The table below lists the substitution energy and density of states near the Fermi level of 7 point defects in crystals that contain selenium. I calculated all values with rVV10 in the unnamed plane-wave code.

| crystal | crystal structure | defect | substitution energy (eV) | DOS within 0.4 eV of the Fermi level (states/eV per atom) |
|---|---|---|---|---|
| TaMnTe2Se2 | P-6m2 | Ni-doped, cell of 24 atoms | -0.1 | 0.578 |
| TaWSe3S | P3m1 | Fe-doped, cell of 24 atoms | 2.0 | 0.514 |
| TaPt3Se4S4 | P3m1 | Te-doped, cell of 36 atoms | 1.1 | 0.275 |
| PtSe2 | CdI2 type | Ir-doped, cell of 54 atoms | 0.1 | 0.264 |
| TaNbPdSe6 | Cm | As-doped, cell of 45 atoms | 1.2 | 0.263 |
| In3Se4 | R-3m | S-doped, cell of 28 atoms | -0.3 | 0.208 |
| Sb8Se3 | R-3m | Te-doped, cell of 33 atoms | 0.2 | 0.181 |

Ni-doped TaMnTe2Se2 has the highest density of states near the Fermi level here (0.578 states/eV per atom), while Te-doped Sb8Se3 sits at the other end with 0.181 states/eV per atom. There is no obvious pattern connecting the density of states near the Fermi level with the substitution energy in this set. I find Ir-doped PtSe2 and As-doped TaNbPdSe6 close in density of states near the Fermi level (0.264 states/eV per atom and 0.263 states/eV per atom) but well apart in substitution energy (0.1 eV and 1.2 eV).

The defects carry no charge, and their energies refer to atoms exchanged with the pure elements.